Calculated formation energy and net spin moment per atom outside the frozen 4f shells of crystals of space group C2/m that contain iron

Below you will find 11 crystals of space group C2/m that contain iron, together with their formation energy and net spin moment per atom outside the frozen 4f shells. These numbers were calculated using VASP and PBE.

| crystal | formation energy (eV/atom) | net moment per atom, without frozen 4f (μB) |
|---|---|---|
| Tb2FeSi2 | -0.690 | 0.0 |
| Ho8FeRh4B12 | -0.414 | 0.0 |
| Er3FeSi3 | -0.751 | 0.0 |
| Tm2FeSi2 | -0.726 | 0.0 |
| Sm2Y6Fe5C12 | -0.191 | 0.2 |
| DyGa9Fe3 | -0.228 | 0.3 |
| Tb3Fe2Cu2Pb4 | -0.159 | 0.4 |
| Nd2Ga3Fe14C2 | -0.105 | 1.2 |
| Nd2Fe13Co4B2 | -0.031 | 1.6 |
| Er2Fe17C2 | -0.071 | 1.7 |
| Tb2Fe17C | -0.034 | 1.9 |

Of the crystals in the table, Nd2Fe13Co4B2 has the highest formation energy, at -0.031 eV/atom, and Er3FeSi3 has the lowest, at -0.751 eV/atom. Broadly speaking, where the net spin moment per atom outside the frozen 4f shells is larger, the formation energy is higher as well. Compare DyGa9Fe3 with Sm2Y6Fe5C12. Although DyGa9Fe3 has the larger net spin moment per atom outside the frozen 4f shells of the two (0.3 μB and 0.2 μB), its formation energy of -0.228 eV/atom is lower than the -0.191 eV/atom of Sm2Y6Fe5C12. The mean formation energy is -0.722 eV/atom for the 3 crystals that contain silicon, and -0.154 eV/atom for those that do not.